The distance to the site's neighbours and maximum gap near the Fermi level of point defects in crystals that contain carbon

This table gathers distance to the site's neighbours and maximum gap near the Fermi level for 9 point defects in crystals that contain carbon. All of them came from PBEsol calculations run in the unnamed code.

```
crystal,crystal structure,defect,mean distance to neighbours (Å),max. gap near the Fermi level (eV)
Si3SnC4,P3m1,"Sb-doped, −1.5% biaxial strain in the (0001) plane, cell of 32 atoms",2.08,0.76
HfSiC2,P6_3mc,"Al-doped, +0.8% biaxial strain in the (0001) plane, cell of 32 atoms",2.06,1.07
SiC,P6_3mc,"N-doped, cell of 32 atoms",1.92,1.37
C,P6_3/mmc,"As-doped, cell of 72 atoms",1.78,2.70
Si2CN4,Aea2,"Ge-doped, cell of 28 atoms",1.66,2.61
Si2CO6,C2,"N-doped, cell of 54 atoms",1.55,1.98
CO2,P3_121,"B-doped, cell of 54 atoms",1.46,6.15
Na2CO3,C2/m,12.5% B,1.36,3.85
MgCN2,P6_3/mmc,25% B,1.33,3.16
```

The distance to the site's neighbours ranged from 1.33 Å for MgCN2 with 25% B to 2.08 Å for Sb-doped Si3SnC4. Broadly, the crystals with the larger maximum gaps near the Fermi level were those with the smaller distances to the site's neighbours. Not every pair followed this tendency. As-doped C had the larger maximum gap near the Fermi level (2.70 eV against 1.98 eV for N-doped Si2CO6), yet its distance to the site's neighbours was larger: 1.78 Å against 1.55 Å.